**The defect formation energy and outward shift of the neighbours of rhodium vacancies**

For 8 rhodium vacancies, the table gives the defect formation energy and outward shift of the neighbours. These are calculated values, obtained with PBE in Quantum ESPRESSO.

```
crystal  crystal structure                                                                  defect  defect formation energy (eV)  mean outward shift of neighbours (Å)
Al4CuRh               I422                                            Rh vacancy, cell of 23 atoms                           2.7                                -0.051
Al2RhRu                 Pm                              Rh vacancy (site 1 of 3), cell of 23 atoms                           2.6                                -0.035
HfRh3           Cu3Au type                                            Rh vacancy, cell of 31 atoms                           2.5                                -0.013
Pt2Rh            CdI2 type  Rh vacancy, +1.5% biaxial strain in the (0001) plane, cell of 26 atoms                           1.3                                -0.049
Al2Rh               P4/mmm                                            Rh vacancy, cell of 23 atoms                           0.7                                -0.032
RhPb2               I4/mcm                                            Rh vacancy, cell of 23 atoms                           0.2                                 0.012
MgRh             CsCl type                                            Rh vacancy, cell of 31 atoms                           0.2                                -0.018
Rh2O3                 R-3c                                            Rh vacancy, cell of 39 atoms                          -0.7                                 0.091
```

In general, crystals with a higher defect formation energy have a smaller outward shift of the neighbours, although the relation is only approximate. The trend does not hold for the Rh vacancy in HfRh3 and the Rh vacancy in Al2Rh. With 2.5 eV against 0.7 eV, the Rh vacancy in HfRh3 has the higher defect formation energy, and still its outward shift of the neighbours, at -0.013 Å, is larger than that of the Rh vacancy in Al2Rh, at -0.032 Å. Averaged over the 3 crystals that contain aluminium, the outward shift of the neighbours is -0.039 Å. For the rest of the table it is 0.005 Å. These are neutral defects, and the energies assume that atoms are exchanged with the pure elements.